### Crystals of space group R3c that contain oxygen: computed formation energy, band gap, maximum atomic spin moment and volume per atom

This entry collects formation energy, band gap, maximum atomic spin moment and volume per atom of 10 crystals of space group R3c that contain oxygen, each obtained with PBEsol in VASP.

| crystal | formation energy (eV/atom) | band gap (eV) | max. spin moment of an atom (μB) | volume per atom (Å³) |
|---|---|---|---|---|
| HfMnO3 | −2.6803 | 1.59 | 4.4 | 11.769 |
| VInO3 | −1.9326 | 0.00 | 1.8 | 11.069 |
| ZrNiO3 | −2.3409 | 1.15 | 1.4 | 11.022 |
| CrSnO3 | −1.6215 | 0.00 | 2.4 | 11.007 |
| MnPtO3 | −0.9105 | 0.00 | 3.8 | 10.871 |
| ScCrO3 | −2.8110 | 1.48 | 2.6 | 10.321 |
| TiFeO3 | −2.2699 | 0.00 | 3.6 | 10.108 |
| TiNiO3 | −2.1814 | 0.96 | 1.4 | 9.780 |
| AlFeO3 | −2.1104 | 0.19 | 4.0 | 9.288 |
| CuSiO3 | −1.7263 | 0.00 | 0.6 | 8.430 |

Crystals with a higher formation energy mostly have a smaller band gap, though not without exception. Compare AlFeO3 with TiFeO3: the formation energy is −2.1104 eV/atom against −2.2699 eV/atom, while the band gap is 0.19 eV against 0.00 eV, so the band gap of AlFeO3 is larger despite its higher formation energy. Calculations with PBEsol usually underestimate band gaps compared with measurement.